This memo collects calculated volume per atom and density of states near the Fermi level for 16 crystals that contain gallium. The calculations were run with PBE in SIESTA 5.4.2.

| crystal | structure | volume per atom (Å³) | DOS within 0.2 eV of the Fermi level (states/eV per atom) |
|---|---|---|---|
| Al3Ga2Ni5 | P4/mmm | 12.32 | 0.43 |
| GaNi3Hg2 | P4/mmm | 14.33 | 0.57 |
| Ga3AsN2 | I-4m2 | 15.43 | 0.09 |
| GaNi2Bi | Pmn2_1 | 16.54 | 0.64 |
| Mg3GaC | Pm-3m | 17.50 | 0.34 |
| ScHfGaAu | F-43m | 19.45 | 1.27 |
| LuScGaAu | F-43m | 20.77 | 0.65 |
| Ga3SbS4 | I4/mmm | 20.88 | 0.48 |
| AlGa2AuP4 | Pm | 21.44 | 0.33 |
| GaInAs2 | R-3m | 22.19 | 0.59 |
| AlGaAsP3 | P3m1 | 22.83 | 0.15 |
| GaHg2PtPb2 | R-3m | 26.05 | 0.39 |
| CaGa | Cmcm | 26.27 | 0.52 |
| GaPb | R-3m | 27.19 | 0.46 |
| La3GaBr3 | Pm-3m | 33.37 | 0.29 |
| GaBi3Br3 | Pm-3m | 33.67 | 0.45 |

The density of states near the Fermi level ranges from 0.09 states/eV per atom for Ga3AsN2 to 1.27 states/eV per atom for ScHfGaAu. Knowing the density of states near the Fermi level of a crystal in this table says little about its volume per atom. The mean density of states near the Fermi level is 0.75 states/eV per atom for the 3 crystals that contain gold, and 0.42 states/eV per atom for all the others.